**Surface energy and mean nearest-neighbour distance calculated for films that contain arsenic**

We consider 12 films that contain arsenic. Their surface energy and mean nearest-neighbour distance were calculated at the PET-MAD-S 1.6 level with UPET and are listed in the table.

```json
[
  {"crystal": "PtSbAs(001)", "crystal structure": "P2_13", "film": "6.2 Å", "surface energy (J/m²)": 1.0, "mean nearest-neighbour distance (Å)": 2.5088},
  {"crystal": "SrCuAs(11-20)", "crystal structure": "P6_3/mmc", "film": "6.3 Å", "surface energy (J/m²)": 1.0, "mean nearest-neighbour distance (Å)": 2.5920},
  {"crystal": "AlInSbAs(11-20)", "crystal structure": "P3m1", "film": "6.6 Å", "surface energy (J/m²)": 0.6, "mean nearest-neighbour distance (Å)": 2.5295},
  {"crystal": "NbAs2(100)", "crystal structure": "C2/m", "film": "12.2 Å", "surface energy (J/m²)": 1.5, "mean nearest-neighbour distance (Å)": 2.6180},
  {"crystal": "Ga3Sb2As(010)", "crystal structure": "Imm2", "film": "19.0 Å", "surface energy (J/m²)": 0.5, "mean nearest-neighbour distance (Å)": 2.5261},
  {"crystal": "Ga6SbAs5(10-10)", "crystal structure": "P31m", "film": "6.1 Å", "surface energy (J/m²)": 0.6, "mean nearest-neighbour distance (Å)": 2.4425},
  {"crystal": "Cd2AsCl(11-20)", "crystal structure": "P3m1", "film": "4.4 Å", "surface energy (J/m²)": 0.2, "mean nearest-neighbour distance (Å)": 2.5297},
  {"crystal": "GaAs(110)", "crystal structure": "zinc blende", "film": "8.1 Å", "surface energy (J/m²)": 0.7, "mean nearest-neighbour distance (Å)": 2.4346},
  {"crystal": "GaCuAsBr(11-20)", "crystal structure": "R3m", "film": "8.1 Å", "surface energy (J/m²)": 0.4, "mean nearest-neighbour distance (Å)": 2.3399},
  {"crystal": "Al4AsP3(010)", "crystal structure": "Cm", "film": "5.9 Å", "surface energy (J/m²)": 1.0, "mean nearest-neighbour distance (Å)": 2.3458},
  {"crystal": "InAs(110)", "crystal structure": "rock salt", "film": "8.0 Å", "surface energy (J/m²)": 0.6, "mean nearest-neighbour distance (Å)": 2.6971},
  {"crystal": "NiRhAs(100)", "crystal structure": "P4/nmm", "film": "8.9 Å", "surface energy (J/m²)": 1.6, "mean nearest-neighbour distance (Å)": 2.3512}
]
```

The values of the mean nearest-neighbour distance span a range between GaCuAsBr(11-20), at 2.3399 Å, and InAs(110), at 2.6971 Å. For these crystals, knowing the surface energy says little about the mean nearest-neighbour distance.